Here are maximum gap near the Fermi level and distance to the site's neighbours of 12 point defects in crystals that contain sodium. Every number comes from a PBE calculation in VASP.

\begin{tabular}{lrrrr}
\hline
crystal & crystal structure & defect & max. gap near the Fermi level (eV) & mean distance to neighbours (Å) \\
\hline
NaLiNb2O6 & R3 & Mg-doped, cell of 40 atoms & 2.9 & 2.17 \\
RbNaH2 & P4/mmm & K-doped, cell of 32 atoms & 2.1 & 2.71 \\
NaCuO2 & C2/m & 25\% F & 1.9 & 2.05 \\
Na2ZnGeO4 & C2/m & In-doped, cell of 32 atoms & 1.5 & 2.20 \\
NaNO3 & R-3c & Hg-doped, cell of 40 atoms & 1.5 & 2.66 \\
Na3BN2 & P2\_1/c & Hg-doped, cell of 24 atoms & 1.0 & 2.00 \\
Na6PbO5 & I4mm & 16.7\% Cd & 0.9 & 2.23 \\
NaCrSe2 & R-3m & Ti-doped, cell of 28 atoms & 0.7 & 2.63 \\
NaS & P-62m & 8.33\% Br & 0.6 & 2.90 \\
Na3CoO3 & I-43m & Zn-doped, cell of 28 atoms & 0.5 & 1.92 \\
Na2AgSb & Cmcm & 12.5\% Ge & 0.4 & 2.60 \\
NaTa2AgS6 & C2/m & Hf-doped, cell of 30 atoms & 0.2 & 2.63 \\
\hline
\end{tabular}

Distance to the site's neighbours ranges from 1.92 Å for Zn-doped Na3CoO3 to 2.90 Å for NaS with 8.33% Br. In this set, distance to the site's neighbours does not follow maximum gap near the Fermi level in any clear way. The 6 crystals that contain oxygen have a mean distance to the site's neighbours of 2.21 Å, the rest a mean of 2.58 Å.